For 13 crystals that contain indium, I give the band gaps below. These are calculated values, obtained with PBE+D3(BJ) as implemented in PySCF. The geometries come from an earlier relaxation with PBE. The column for mean atomic mass is derived from each formula, not computed.

| crystal | mean atomic mass (u) | band gap (eV) |
|---|---|---|
| AlIn3Sb4 (Pmm2) | 107.31 | 0.00 |
| In2SbAs (Pmn2_1) | 106.58 | 0.00 |
| InTlP2 (R3m) | 95.29 | 0.00 |
| In2CdSe4 (I-42m) | 93.99 | 0.74 |
| AlIn3As4 (Pmm2) | 83.89 | 0.00 |
| InN (wurtzite) | 64.41 | 0.00 |
| AlIn3P4 (Pmm2) | 61.92 | 0.93 |
| GaInP2 (P-4m2) | 61.62 | 0.74 |
| AlInP2 (P3m1) | 50.94 | 1.28 |
| AlGaInP3 (P3m1) | 50.74 | 0.97 |
| AlGa2InP4 (P-42m) | 50.64 | 1.36 |
| AlGaInN3 (P3m1) | 42.26 | 1.19 |
| AlGaInB3P3N3 (P3) | 31.57 | 0.54 |

Mean band gap: 0.96 eV for the 5 crystals that contain gallium, 0.37 eV for all others. I see a tendency for a larger band gap to go with a lower mean atomic mass. It is not without exceptions. I note an exception in AlInP2 and AlGaInB3P3N3. The band gap is 1.28 eV for AlInP2 and 0.54 eV for AlGaInB3P3N3, and the mean atomic mass is 50.94 u and 31.57 u, so the mean atomic mass of AlInP2 is higher.